## Crystals of space group P4/mmm: Young's modulus, bulk modulus and transverse speed of sound

The table below lists the Young's modulus, bulk modulus and transverse speed of sound of 17 crystals of space group P4/mmm, calculated with SevenNet-0 in SevenNet.

| crystal | Young's modulus (GPa) | bulk modulus (GPa) | transverse speed of sound (km/s) |
|---|---|---|---|
| Hg2TeSe | 29 | 53 | 1.054 |
| Pb2SeS | 55 | 47 | 1.663 |
| PbSnS2 | 56 | 51 | 1.852 |
| Ni2Ru3 | 119 | 251 | 1.952 |
| Co6PdPt | 132 | 157 | 2.075 |
| Al2CuIrRu2 | 135 | 206 | 2.164 |
| NaInO | 65 | 43 | 2.300 |
| Fe3CoNi2 | 137 | 141 | 2.465 |
| HfWO4 | 201 | 200 | 2.642 |
| SrHf2PbO6 | 223 | 167 | 3.168 |
| CsLaGe2O6 | 221 | 143 | 3.577 |
| Sr2TaFeO6 | 209 | 147 | 3.579 |
| Ba2TaAlO6 | 238 | 149 | 3.644 |
| Ba3Zr2HfO9 | 228 | 155 | 3.687 |
| HfTiPC | 276 | 193 | 3.784 |
| Mg2ZrTiO6 | 159 | 175 | 3.986 |
| Na2TaNbO6 | 248 | 187 | 4.234 |

As a rule, the Young's modulus and the transverse speed of sound go up together here, though not in every case. It does not hold for SrHf2PbO6 and Mg2ZrTiO6. Here the crystal with the higher Young's modulus, SrHf2PbO6 (223 GPa against 159 GPa), is also the one whose transverse speed of sound is lower (3.168 km/s against 3.986 km/s). The same break in the trend shows up for Co6PdPt and NaInO. Although Co6PdPt has the higher Young's modulus of the two (132 GPa versus 65 GPa), its transverse speed of sound (2.075 km/s) is lower than that of NaInO (2.300 km/s).